Films that contain silicon: ionisation energy and minimum direct gap

We report the ionisation energy and minimum direct gap of 13 films that contain silicon. The values were obtained from HSE06@PBE calculations in GPAW 26.7.0. Before these calculations, the structures were relaxed with PBE, which is a different method.

| crystal | crystal structure | film | ionisation energy (eV) | minimum direct gap (eV) |
|---|---|---|---|---|
| SiGe2(100) | C2/m | 18.0 Å, H-capped | 4.7 | 1.5 |
| SiGe(11-20) | R3m | 9.9 Å, H-capped | 4.9 | 1.6 |
| Si2Ge(100) | C2/m | 11.8 Å, H-capped | 4.9 | 1.6 |
| GeSiC2(110) | I-42d | 7.9 Å, H-capped | 5.4 | 3.2 |
| Si5Ge(100) | Imm2 | 3.9 Å, H-capped | 5.5 | 2.9 |
| Si4Ge(100) | C2/m | 5.6 Å, H-capped | 5.6 | 2.6 |
| SiSnC2(110) | I-42d | 10.1 Å | 5.6 | 1.4 |
| Y2Si3N4O3(100) | P-42_1m | 3.8 Å | 6.0 | 3.9 |
| Y2Si2SO6(110) | – | 11 Å, S at the surface | 7.5 | 5.7 |
| Si2N2O(110) | Cmc2_1 | 18.9 Å | 7.7 | 5.4 |
| ZrSiO4(001) | I4_1/a | 5.3 Å | 8.6 | 6.1 |
| SiGeO4(100) | Cmmm | 12.3 Å | 9.5 | 4.5 |
| SiO2(001) | – | 7 Å, O at the surface | 9.5 | 5.5 |

The minimum direct gap mostly increases with the ionisation energy, so a higher ionisation energy usually means a larger minimum direct gap. SiGeO4(100) and Y2Si2SO6(110) run against this tendency. SiGeO4(100) has the higher ionisation energy of the two (9.5 eV against 7.5 eV), yet its minimum direct gap is smaller (4.5 eV against 5.7 eV).

SiSnC2(110) and SiGe(11-20) likewise run against the tendency. With 5.6 eV, SiSnC2(110) has a higher ionisation energy than SiGe(11-20), which has 4.9 eV. Nevertheless, the minimum direct gap of SiSnC2(110) is smaller: 1.4 eV versus 1.6 eV. Averaged over the 6 crystals that contain oxygen, the ionisation energy is 8.1 eV, against 5.2 eV for the rest.